**Bulk modulus, density and elastic constant C11 across a set of crystals that contain silver**

The table summarizes MACE-MPA-0 results from MACE for the bulk modulus, density and elastic constant C11 of 6 crystals that contain silver. Unlike the other columns, the mean atomic mass comes from the formula alone rather than from the calculations.

| crystal | structure | mean atomic mass (u) | bulk modulus (GPa) | density (g/cm³) | C11 (GPa) |
|---|---|---|---|---|---|
| AgPb | CsCl type | 157.53 | 45 | 10.5 | 46 |
| Ti6AgIr | Pm-3 | 73.41 | 141 | 7.6 | 178 |
| InAg5PO6 | P312 | 60.09 | 131 | 7.5 | 200 |
| Al4Ag3 | R3m | 61.65 | 80 | 6.1 | 107 |
| Al4CuAg | I422 | 46.56 | 93 | 4.7 | 132 |
| Ti3Ag2P6TeO24 | R3 | 29.35 | 81 | 3.5 | 133 |

Of all entries, InAg5PO6 shows the highest elastic constant C11, 200 GPa, and AgPb the lowest, 46 GPa. The bulk modulus and the elastic constant C11 tend to rise together, with a higher bulk modulus generally accompanied by a higher elastic constant C11. Ti6AgIr does not fit this tendency: its bulk modulus is higher than that of InAg5PO6 (141 GPa against 131 GPa), yet its elastic constant C11 is lower (178 GPa against 200 GPa).